**Density of states near the Fermi level and defect formation energy of point defects in crystals that contain cadmium**

For 6 point defects in crystals that contain cadmium I computed the density of states near the Fermi level and defect formation energy with PBE. The calculations were carried out in GPAW, and the table summarizes the results.

```
crystal     crystal structure                                                                                                defect  DOS within 0.4 eV of the Fermi level (states/eV per atom)  defect formation energy (eV)
Mg3Cd                P6_3/mmc                                                                   Mg-on-Cd antisite, cell of 24 atoms                                                      0.343                         0.491
TiCdNiTe4                   –                                    Cd-on-Te antisite (next to 3 Ni and 3 Ti), sheet, cell of 28 atoms                                                      0.806                         1.010
Li2Cd4AgAu                R3m                                                                   Li-on-Ag antisite, cell of 32 atoms                                                      0.316                        −0.679
Hf2CdAg                  P4mm  Ag-on-Hf antisite (next to 4 Ag and 8 Hf), −1.5% biaxial strain in the (001) plane, cell of 32 atoms                                                      0.510                         0.819
CdPt2Sn                 P-6m2                                                                     Sn interstitial, cell of 33 atoms                                                      0.365                         0.167
CaZn4CdGe2               R-3m                                                                   Zn-on-Ge antisite, cell of 32 atoms                                                      0.337                         0.149
```

The defect formation energy and the density of states near the Fermi level broadly go together in this table. A higher defect formation energy usually comes with a higher density of states near the Fermi level. The trend breaks down for the Mg-on-Cd antisite in Mg3Cd relative to the Sn interstitial in CdPt2Sn. Its defect formation energy is higher, at 0.491 eV against 0.167 eV, but its density of states near the Fermi level is lower, at 0.343 states/eV per atom against 0.365 states/eV per atom.

The defects considered here carry no charge. Their energies are referenced to the pure elements, with which atoms are exchanged.